Calculated transverse speed of sound, bulk modulus, longitudinal speed of sound and Young's modulus of crystals that contain tin

The table below lists the transverse speed of sound, bulk modulus, longitudinal speed of sound and Young's modulus of 18 crystals that contain tin. I calculate all values with PBEsol in VASP.

```
crystal            transverse speed of sound (km/s)  bulk modulus (GPa)  longitudinal speed of sound (km/s)  Young's modulus (GPa)
Sn2CO6 (C2)                                    1.67               36.43                                3.24                  39.88
CuAgSn (I4/mmm)                                1.48               89.24                                3.58                  54.75
CaSn2Pb (P4/mmm)                               1.71               47.95                                3.21                  56.89
AgPdSnSb (P3m1)                                1.72               89.31                                3.75                  71.69
Sn3Te2Se (P-3m1)                               2.17               49.64                                3.73                  76.25
Hf3Sn3N8 (R3)                                  1.88              112.30                                4.36                  77.39
Zn3CdSiSnO8 (R3m)                              2.16              165.36                                5.75                  81.65
Cd2SiSnP4 (I-4)                                2.77               73.01                                5.15                  88.90
SnSO (Imma)                                    2.74               62.82                                4.75                  94.09
Be2SiSnSbAs3 (P1)                              3.01               68.48                                5.10                 109.36
Si5Ge2Sn (Amm2)                                3.58               76.97                                6.13                 119.88
Si7Sn (Amm2)                                   4.17               83.16                                7.12                 130.37
Al3Cu2Sn (Fmm2)                                3.03              100.75                                5.47                 134.42
BaSn2PbO6 (Pmm2)                               3.20              139.88                                5.57                 206.99
TiGe2SnO8 (Cmmm)                               4.40              219.22                                7.94                 290.64
SiGeSn2O8 (Immm)                               4.29              224.94                                7.79                 292.03
HfRu2Sn (Heusler)                              3.03              221.94                                5.43                 300.22
Si7SnC8 (Pm)                                   6.49              207.42                               10.47                 389.27
```

As a rule, though not a strict one, a crystal with a higher transverse speed of sound also has a higher longitudinal speed of sound. Against this tendency, Be2SiSnSbAs3 has a higher transverse speed of sound than Zn3CdSiSnO8 (3.01 km/s against 2.16 km/s) and yet a lower longitudinal speed of sound (5.10 km/s against 5.75 km/s). The longitudinal speed of sound ranges from 3.21 km/s for CaSn2Pb up to 10.47 km/s for Si7SnC8. The crystals that contain germanium (3 of them) have a mean longitudinal speed of sound of 7.29 km/s, the others one of 5.11 km/s.